Using the unnamed code at the PBE level, we computed the mean nearest-neighbour distance, density and maximum atomic spin moment of 9 crystals that contain nitrogen. The table collects these results.

```
crystal,structure,mean nearest-neighbour distance (Å),density (g/cm³),max. spin moment of an atom (μB)
CrW2N3,Cm,2.11,12.988,1.8
NbVN2,P4/mmm,2.14,7.163,0.9
TiTaN2,Pmm2,2.19,10.241,0.0
Hf2TiVN4,P2/m,2.18,10.012,1.2
La2MoN2O2,P-6m2,2.24,6.698,0.6
TiMoN2,P-6m2,2.14,7.178,0.3
TiMoN2,P3m1,2.15,7.175,0.4
Nb4CrCN4,R3m,2.16,7.750,2.1
Zr2TiCrN4,P2/m,2.17,6.591,1.8
```

Of the crystals in the table, CrW2N3 has the highest density, 12.988 g/cm³, and Zr2TiCrN4 has the lowest, 6.591 g/cm³. For these crystals, the density and the mean nearest-neighbour distance appear to vary independently of each other. Among the crystals that contain molybdenum, 3 in number, the density averages 7.017 g/cm³. The other crystals average 9.124 g/cm³.